Calculated densities of states near the Fermi level for crystals that contain gold

Calculated with rev-vdW-DF2 in VASP: densities of states near the Fermi level for 6 crystals that contain gold. Before these runs, each structure was relaxed with r2SCAN. Mean atomic mass is not a calculated result. It follows from the formula.

```
crystal             mean atomic mass (u)  DOS within 0.2 eV of the Fermi level (states/eV per atom)
Au4W (I4/m)                        194.3                                                        1.0
AlInAu2O4 (R-3m)                    75.0                                                        0.1
AuPdSn8 (C222)                     125.3                                                        0.4
Cs2AuPBr6 (P4/mmm)                  97.3                                                        0.1
NiAuSn (I4/mmm)                    124.8                                                        0.7
In4Au3Sn (P4mm)                    146.1                                                        0.3
```

Crystals with a higher mean atomic mass mostly have a higher density of states near the Fermi level, with some exceptions. In4Au3Sn and NiAuSn go against this: In4Au3Sn has the higher mean atomic mass (146.1 u against 124.8 u) but the lower density of states near the Fermi level (0.3 states/eV per atom against 0.7 states/eV per atom).